Calculated change in volume per atom and distance to the site's neighbours of tungsten-doped crystals that contain vanadium

Given: the change in volume per atom and distance to the site's neighbours of 16 tungsten-doped crystals that contain vanadium, as calculated with r2SCAN in VASP 6.6.1.

| crystal | crystal structure | defect | change in volume (%) | mean distance to neighbours (Å) |
|---|---|---|---|---|
| VO2 | P4_2/mnm | W-doped, cell of 24 atoms | 3.4 | 1.92 |
| HfVO4 | Pmn2_1 | W-doped, cell of 24 atoms | 3.1 | 1.94 |
| BiVO4 | I4_1/amd | W-doped, cell of 36 atoms | 2.2 | 1.78 |
| TaVO5 | Pnma | W-doped, cell of 28 atoms | 2.0 | 1.78 |
| VB2 | P6/mmm | W-doped, cell of 24 atoms | 1.7 | 2.33 |
| LaVO4 | I4_1/amd | W-doped, cell of 36 atoms | 1.4 | 1.79 |
| V2CN | P4/mmm | W-doped, cell of 32 atoms | 1.4 | 2.10 |
| VRuCN | P3m1 | W-doped, cell of 32 atoms | 1.2 | 2.08 |
| TiVSi4 | P2_1/m | W-doped, cell of 24 atoms | 1.0 | 2.66 |
| LiV2O5 | Pnma | W-doped, cell of 32 atoms | 0.9 | 1.81 |
| V3Ge | Pm-3n | W-doped, cell of 32 atoms | 0.7 | 2.77 |
| VIr3 | Cu3Au type | W-doped, cell of 32 atoms | 0.6 | 2.72 |
| V | bcc | W-doped, cell of 32 atoms | 0.6 | 2.61 |
| TaVC2 | P4/mmm | W-doped, cell of 32 atoms | -0.6 | 2.15 |
| ZrHfV4 | F-43m | W-doped, cell of 24 atoms | -1.6 | 2.99 |
| ZrV2 | cubic Laves | W-doped, cell of 24 atoms | -1.8 | 2.99 |

The change in volume per atom ranges from -1.8 % for W-doped ZrV2 to 3.4 % for W-doped VO2. Crystals with a larger change in volume per atom mostly have a smaller distance to the site's neighbours. W-doped VB2 breaks this tendency: its change in volume per atom is larger than that of W-doped LiV2O5 (1.7 % against 0.9 %), yet its distance to the site's neighbours is larger (2.33 Å against 1.81 Å). Split the table: 6 crystals contain oxygen, with a mean change in volume per atom of 2.2 %. The others average 0.3 %.